Below are 17 films with (010) faces that contain oxygen with their band gap and mean nearest-neighbour distance. The values come from calculations with PBE, run in Quantum ESPRESSO.

```
crystal,crystal structure,film,band gap (eV),mean nearest-neighbour distance (Å)
LiPbIO(010),C2/m,10.1 Å,2.6,2.167
Ti3Sn3Se2O10(010),–,"10 Å, Se at the surface",0.0,2.067
HfO2(010),Pca2_1,10.1 Å,3.6,2.057
ZrO2(010),P2_1/c,10.5 Å,2.0,2.045
Hf3O8(010),Cmmm,5.6 Å,0.0,2.031
ZrHfO4(010),P2_1/m,7.2 Å,3.7,2.018
ZnCdO2(010),Cm,8.6 Å,0.8,2.006
Zr2HfTiO8(010),Cmmm,3.4 Å,0.0,2.001
TiSnO4(010),Cmmm,6.7 Å,2.3,1.962
Na2ZnGeO4(010),C2/m,4.5 Å,0.9,1.957
TiIrO4(010),Cmmm,9.8 Å,0.0,1.944
TiRuO4(010),Cmmm,10.0 Å,0.0,1.924
Si3Sn3S2O10(010),–,"10 Å, S at the surface",0.0,1.908
HfGeN2O(010),Cc,6.2 Å,1.8,1.830
AlInO3(010),Cc,6.1 Å,2.0,1.797
SiO2(010),Cc,4.4 Å,5.4,1.640
ZnBe3O4(010),Amm2,10.2 Å,0.0,1.629
```

Sorting these crystals by band gap gives no clear order in mean nearest-neighbour distance.